**Calculated density and mean nearest-neighbour distance of crystals that contain arsenic**

For 12 crystals that contain arsenic, I computed the density and mean nearest-neighbour distance with VASP at the r2SCAN level, and the results are collected in the following table.

```
crystal	density (g/cm³)	mean nearest-neighbour distance (Å)
Li3AlMo2As2O14 (P-1)	4.161	1.7802
Mo2AsN (Pmm2)	8.842	2.3270
Al3AsS3 (R3m)	2.992	2.4436
Al8SbAs7 (Pm)	3.785	2.4683
Mg2Hg2Ge3PbAs8 (C2)	5.855	2.5032
Ta2Nb2AsP3 (Cm)	9.147	2.5419
TaNbAsP (Pmm2)	9.467	2.5621
In2AsP (Pmc2_1)	5.145	2.5789
In6As5P (Cm)	5.405	2.6165
In4Sb2AsP (I-4)	5.435	2.6517
Al4SbAs3 (Pm-3m)	4.799	2.6988
Ba6BiAsN2 (Fm-3m)	5.730	2.9672
```

No clear trend links the mean nearest-neighbour distances in the table to the densities.